Here are volume per atom and band gap for 16 crystals of space group R-3m. The calculations used TPSS and were carried out in VASP.

| crystal | volume per atom (Å³) | band gap (eV) |
|---|---|---|
| NiAu | 14.265 | 0.0 |
| RbIrS2 | 25.362 | 0.0 |
| LiBi | 23.688 | 0.0 |
| CeHf | 24.220 | 0.0 |
| Ni2SeS | 14.123 | 0.0 |
| PtRu | 14.422 | 0.0 |
| AuPd | 16.128 | 0.0 |
| CeTi | 21.438 | 0.0 |
| Ge2SeS | 20.519 | 0.0 |
| Sn2SeS | 25.961 | 0.0 |
| Pb2SeS | 28.005 | 0.4 |
| ZnSnN2 | 11.437 | 0.5 |
| Pb2TeSe | 32.054 | 0.6 |
| ZnGeN2 | 9.679 | 0.9 |
| NaCu3O2 | 14.833 | 1.3 |
| KYS2 | 26.157 | 2.5 |

No clear trend links band gap and volume per atom in these data. The volume per atom ranges from 9.679 Å³ for ZnGeN2 to 32.054 Å³ for Pb2TeSe.